## Computed mean nearest-neighbour distance and surface energy across films with (100) faces

For 10 films with (100) faces I computed the mean nearest-neighbour distance and surface energy with PET-MAD-S 1.6 in UPET, and the results are collected in the table below.

```json
[
  {"crystal": "SrCa2F6(100)", "crystal structure": "I4/mmm", "film": "3.9 Å", "mean nearest-neighbour distance (Å)": 2.2625, "surface energy (J/m²)": 0.64},
  {"crystal": "TiMo(100)", "crystal structure": "Cmmm", "film": "4.7 Å", "mean nearest-neighbour distance (Å)": 2.5869, "surface energy (J/m²)": 2.69},
  {"crystal": "ZnHgF4(100)", "crystal structure": "Cmmm", "film": "10.5 Å", "mean nearest-neighbour distance (Å)": 2.0789, "surface energy (J/m²)": 0.41},
  {"crystal": "HfSi(100)", "crystal structure": "Pnma", "film": "10.4 Å", "mean nearest-neighbour distance (Å)": 2.5398, "surface energy (J/m²)": 2.74},
  {"crystal": "BaS2(100)", "crystal structure": "Cmmm", "film": "6.5 Å", "mean nearest-neighbour distance (Å)": 2.5946, "surface energy (J/m²)": 1.01},
  {"crystal": "PbBrF(100)", "crystal structure": "P4/nmm", "film": "8.3 Å", "mean nearest-neighbour distance (Å)": 2.5456, "surface energy (J/m²)": 0.29},
  {"crystal": "TiPt(100)", "crystal structure": "Pmma", "film": "11.6 Å", "mean nearest-neighbour distance (Å)": 2.6682, "surface energy (J/m²)": 1.91},
  {"crystal": "K2Au3(100)", "crystal structure": "Immm", "film": "9.7 Å", "mean nearest-neighbour distance (Å)": 2.9637, "surface energy (J/m²)": 0.40},
  {"crystal": "Al4CuPt(100)", "crystal structure": "I422", "film": "9.1 Å", "mean nearest-neighbour distance (Å)": 2.4985, "surface energy (J/m²)": 1.59},
  {"crystal": "Hf3Ti2N5(100)", "crystal structure": "C2/m", "film": "9.1 Å", "mean nearest-neighbour distance (Å)": 2.0971, "surface energy (J/m²)": 2.79}
]
```

K2Au3(100) has the largest mean nearest-neighbour distance in the table at 2.9637 Å, while ZnHgF4(100) has the smallest at 2.0789 Å. Sorting by surface energy tells little about the mean nearest-neighbour distance here, as the two do not appear to be related.